**Computed elastic constant C13, elastic constant C44 and mean nearest-neighbour distance for crystals that contain titanium**

These are calculated values, not measured ones: elastic constant C13, elastic constant C44 and mean nearest-neighbour distance for 11 crystals that contain titanium, computed with PET-MAD-S 1.6 using UPET.

```
crystal               C13 (GPa)  C44 (GPa)  mean nearest-neighbour distance (Å)
Ti2NbCN2 (I4/mmm)        109.67      125.6                               2.1363
HfTi3CN3 (R3m)           153.94      184.1                               2.1544
Ti2VSiC2 (P6_3mc)        123.13      164.4                               2.1597
TiNb4C2N3 (R3m)          202.28      150.8                               2.1858
Ti2WSiC2 (P6_3mc)        147.73      171.5                               2.2009
Hf2Ti2C3N (R3m)          116.49      186.8                               2.2080
Ti4AlSiN2 (P-6m2)        109.06      146.6                               2.2463
Ti4ZnGeC2 (P-6m2)         85.60       79.2                               2.2749
Zr2TiSi2 (P4/mbm)         76.21      106.0                               2.5954
Ti3Nb2Al3 (P6_3/mcm)      68.37       45.3                               2.6724
TiNbAl5W (P4/mmm)         96.16       80.8                               2.7548
```

The mean nearest-neighbour distance and the elastic constant C13 tend to move in opposite directions in this table. TiNb4C2N3 and Ti2NbCN2 go against this: the mean nearest-neighbour distance of TiNb4C2N3 is larger (2.1858 Å against 2.1363 Å), yet its elastic constant C13 is higher (202.28 GPa against 109.67 GPa). A further exception is TiNbAl5W compared with Zr2TiSi2. Its mean nearest-neighbour distance is larger (2.7548 Å vs. 2.5954 Å), while its elastic constant C13 is higher (96.16 GPa vs. 76.21 GPa). The mean nearest-neighbour distance ranges from 2.1363 Å for Ti2NbCN2 up to 2.7548 Å for TiNbAl5W.